### Results for crystals of three elements: formation energy, mean nearest-neighbour distance, minimum optical phonon frequency and maximum zone-centre phonon frequency without LO shift

Values of formation energy, mean nearest-neighbour distance, minimum optical phonon frequency and maximum zone-centre phonon frequency without LO shift for 12 crystals of three elements are given below. They were calculated with SevenNet at the SevenNet-0 level.

| crystal | structure | formation energy (eV/atom) | mean nearest-neighbour distance (Å) | min. optical phonon at Γ (cm⁻¹) | max. phonon at Γ, no LO shift (cm⁻¹) |
|---|---|---|---|---|---|
| TiNb3N4 | P-6m2 | -1.1345 | 2.22 | 99.4 | 621.17 |
| YTaO4 | I4_1md | -3.2090 | 2.02 | 68.3 | 776.78 |
| GaIn3As4 | P-43m | -0.2508 | 2.58 | 61.8 | 200.30 |
| HfSi4Ge5 | I-4m2 | 0.1270 | 2.44 | 24.4 | 348.02 |
| Li6Tl5Cd | P3m1 | -0.2059 | 2.97 | 18.0 | 268.85 |
| Cs3PBr6 | Fm-3m | -1.2454 | 2.97 | -29.1 | 230.48 |
| Mn2Co3Pt | Cmmm | -0.0068 | 2.42 | -50.1 | 247.36 |
| CaSnS2 | R-3m | -1.2125 | 2.89 | -58.9 | 261.44 |
| Ti4WN5 | Immm | -1.4461 | 2.12 | -70.6 | 541.47 |
| Nb5CN4 | I4/m | -0.9016 | 2.15 | -73.6 | 674.14 |
| CaZn2O3 | I4/mmm | -1.8411 | 2.12 | -103.1 | 523.19 |
| Li7InO4 | C2/m | -1.4294 | 1.88 | -155.0 | 786.84 |

Where the maximum zone-centre phonon frequency without LO shift is higher, the mean nearest-neighbour distance is mostly smaller. Compare Li6Tl5Cd with GaIn3As4. The maximum zone-centre phonon frequency without LO shift is 268.85 cm⁻¹ for Li6Tl5Cd and 200.30 cm⁻¹ for GaIn3As4. The mean nearest-neighbour distance is 2.97 Å for Li6Tl5Cd and 2.58 Å for GaIn3As4, so Li6Tl5Cd has the larger mean nearest-neighbour distance despite its higher maximum zone-centre phonon frequency without LO shift. In the table below, a phonon frequency with a minus sign is imaginary. The structure is then not stable in the form given.